The table lists the density, mean nearest-neighbour distance and formation energy of 9 crystals that contain arsenic, as calculated with MACE-MPA-0 in MACE 0.3.16. The mean atomic mass is included for reference and follows from the formula rather than from the calculations.

```
crystal,structure,density (g/cm³),mean atomic mass (u),mean nearest-neighbour distance (Å),formation energy (eV/atom)
Al4As3P,Cm,3.33,45.46,2.43,-0.5190
GaAl3As4,Cm,3.96,56.29,2.48,-0.4542
LiAsO2,R-3m,4.26,28.46,2.21,-1.3119
Al2Ga3As5,R3m,4.50,63.77,2.48,-0.4064
Ga4As3P,I-42m,4.85,66.83,2.42,-0.3761
In3SbAsP,Pm,5.17,95.35,2.66,-0.1673
GaInAs2,C2,5.20,83.60,2.54,-0.2827
Zr2Fe2AsI,R3m,7.97,82.66,2.52,-0.2454
AlNiPtAs,Pmn2_1,9.73,88.92,2.47,-0.4998
```

A tendency is seen for the mean atomic mass to rise with the density: a higher density mostly goes with a higher mean atomic mass. This tendency is not followed by Zr2Fe2AsI and In3SbAsP. Although Zr2Fe2AsI has the higher density (7.97 g/cm³, compared with 5.17 g/cm³ for In3SbAsP), its mean atomic mass of 82.66 u is lower than the 95.35 u of In3SbAsP.

Although the atoms of In3SbAsP are heavier on average, its density is lower than that of Zr2Fe2AsI. The reason is that more room is taken up per atom in In3SbAsP, 30.6 Å³ compared with 17.2 Å³, and density is given by the mean atomic mass over the volume per atom. For AlNiPtAs a density of 9.73 g/cm³ was obtained, the highest in the set, and for Al4As3P one of 3.33 g/cm³, the lowest.